Selenium interstitials, calculated defect formation energy and maximum shift of a host atom

The table lists defect formation energy and maximum shift of a host atom for 9 selenium interstitials, calculated with PET-OMat-S+D3(BJ) in UPET.

| crystal | crystal structure | defect | defect formation energy (eV) | max. shift of a host atom (Å) |
|---|---|---|---|---|
| Cd3TeSeS | P3m1 | Se interstitial, cell of 25 atoms | 1.268 | 1.2 |
| Sb4Te5Se | Cm | Se interstitial, cell of 31 atoms | 1.386 | 1.0 |
| In2SeS | R3m | Se interstitial, cell of 29 atoms | 1.414 | 1.3 |
| GaIn3TeSe3 | P3m1 | Se interstitial, cell of 33 atoms | 1.454 | 0.9 |
| HfSnSeS3 | P3m1 | Se interstitial, cell of 25 atoms | 1.882 | 3.3 |
| Mo2SeS3 | P-3m1 | Se interstitial, cell of 37 atoms | 2.073 | 1.6 |
| WSeS | C2/m | Se interstitial, cell of 25 atoms | 2.966 | 3.1 |
| WMoSe2S2 | P3m1 | Se interstitial, cell of 25 atoms | 3.190 | 1.7 |
| WSe2 | P6_3/mmc | Se interstitial, cell of 25 atoms | 4.344 | 1.7 |

The defect formation energy is mostly higher where the maximum shift of a host atom is larger. Against this tendency, the maximum shift of a host atom of the Se interstitial in HfSnSeS3 exceeds that of the Se interstitial in WMoSe2S2 (3.3 Å against 1.7 Å), while its defect formation energy is lower: 1.882 eV against 3.190 eV.

The energies given are for neutral defects and for atoms exchanged with the pure elements.